**Table of lattice parameter a and density for crystals with the rock-salt structure that contain iodine**

Calculations with PBE+D3(BJ) in CP2K 2026.2 provided the lattice parameter a and density of the 6 crystals with the rock-salt structure that contain iodine listed here. The mean atomic mass is derived from the composition and does not depend on the calculations.

| crystal | mean atomic mass (u) | a (Å) | density (g/cm³) |
|---|---|---|---|
| LiI | 66.92 | 5.866 | 4.40 |
| NaI | 74.95 | 6.396 | 3.81 |
| KI | 83.00 | 6.991 | 3.20 |
| RbI | 106.18 | 7.359 | 3.54 |
| AgI | 117.39 | 6.039 | 7.08 |
| CsI | 129.91 | 7.720 | 3.75 |

AgI shows the highest density in the table, 7.08 g/cm³, while KI shows the lowest, 3.20 g/cm³. As a tendency, the lattice parameter a is smaller for the crystals with a higher density. CsI does not follow this tendency: its density is higher than that of KI (3.75 g/cm³ compared with 3.20 g/cm³), yet its lattice parameter a is larger (7.720 Å compared with 6.991 Å). The density hardly distinguishes NaI from CsI, at 3.81 g/cm³ and 3.75 g/cm³. The lattice parameter a, at 6.396 Å and 7.720 Å, does. The series LiI 4.40 g/cm³, NaI 3.81 g/cm³, KI 3.20 g/cm³, RbI 3.54 g/cm³, CsI 3.75 g/cm³ differs in one element only, taken down its group, but the density shows no consistent direction.